**Calculated band gap and net spin moment per atom across crystals of two elements**

In what follows, 9 crystals of two elements are compared by their band gap and net spin moment per atom, all calculated with r2SCAN in GPAW 26.7.0. The structures used here had been relaxed beforehand with PBE+D3(BJ).

```
crystal  structure  band gap (eV)  net moment per atom (μB)
CrBr2    CdI2 type            0.0                       1.3
CrBr2       rutile            0.0                       1.3
FeTe        P4/nmm            0.0                       1.2
VCl2     CdI2 type            2.2                       1.0
VBr2     CdI2 type            2.1                       1.0
VI2      CdI2 type            1.9                       1.0
NiCl2         R-3m            2.2                       0.7
VTe2     CdI2 type            0.0                       0.4
VSe2     CdI2 type            0.0                       0.3
```

No clear connection between the band gap and the net spin moment per atom appears in these data. Splitting the table, the 3 crystals that contain bromine average 1.2 μB in net spin moment per atom, and the rest 0.8 μB.